**Crystals that contain antimony: volume per atom, density and minimum direct gap**

The volume per atom, density and minimum direct gap below are computed values. We got them with vdW-DF3-opt1 in Quantum ESPRESSO, for 6 crystals that contain antimony.

```
crystal   structure  volume per atom (Å³)  density (g/cm³)  minimum direct gap (eV)
Mg2SbN3      Cmc2_1                13.616              4.3                      1.4
GaB2SbP2       P3m1                16.624              4.6                      0.4
AlB2SbP2       P3m1                16.839              3.8                      0.6
Sb2S3         P-3m1                24.468              4.6                      0.3
Sb2Te3        P-3m1                32.980              6.3                      0.2
SbTeI          P3m1                35.408              5.9                      0.8
```

Which crystal has the largest volume per atom? That's SbTeI, at 35.408 Å³. The smallest belongs to Mg2SbN3, at 13.616 Å³. Now compare the density with the volume per atom. A higher density mostly comes with a larger volume per atom.

But look at Mg2SbN3 and AlB2SbP2. Mg2SbN3 has the higher density, 4.3 g/cm³ against 3.8 g/cm³. Yet its volume per atom is smaller: 13.616 Å³ against 16.839 Å³. Density equals mean atomic mass over volume per atom. If the mass is in u and the volume in Å³, the factor 1.6605 converts to g/cm³.